The table below lists the Fermi velocity, volume per atom and density of 12 crystals that contain nitrogen. All values were calculated with PBEsol in VASP.

| crystal | structure | mean Fermi velocity (×10⁵ m/s) | volume per atom (Å³) | density (g/cm³) |
|---|---|---|---|---|
| AlCuBrN | R3m | 3.29 | 16.403 | 4.668 |
| HfTiCN | R3m | 6.68 | 10.738 | 9.757 |
| Fe2NCl | C2 | 1.43 | 12.575 | 5.320 |
| NbMoN2 | P-3m1 | 6.20 | 10.181 | 8.843 |
| RuN | zinc blende | 4.51 | 11.392 | 8.387 |
| TaMoN2 | P4/mmm | 6.02 | 10.218 | 12.387 |
| EuSnN2 | P3m1 | 0.88 | 17.585 | 7.051 |
| NbVSiN | R3m | 3.09 | 12.354 | 6.248 |
| ZrSiN2 | P4/mmm | 7.37 | 11.135 | 5.492 |
| LiMoN2 | R-3m | 3.71 | 9.457 | 5.747 |
| Co2IN | P3m1 | 2.20 | 14.304 | 7.510 |
| NbVCN | P4/mmm | 5.27 | 9.768 | 7.219 |

The Fermi velocity and the volume per atom tend to run in opposite directions here. Where the Fermi velocity is higher, the volume per atom is mostly smaller. ZrSiN2 and LiMoN2 show an exception. The Fermi velocity is higher for ZrSiN2 (7.37 ×10⁵ m/s, against 3.71 ×10⁵ m/s for LiMoN2), yet the volume per atom of ZrSiN2 is larger: 11.135 Å³ against 9.457 Å³. Of the crystals listed, ZrSiN2 has the highest Fermi velocity, at 7.37 ×10⁵ m/s, and EuSnN2 has the lowest Fermi velocity, at 0.88 ×10⁵ m/s.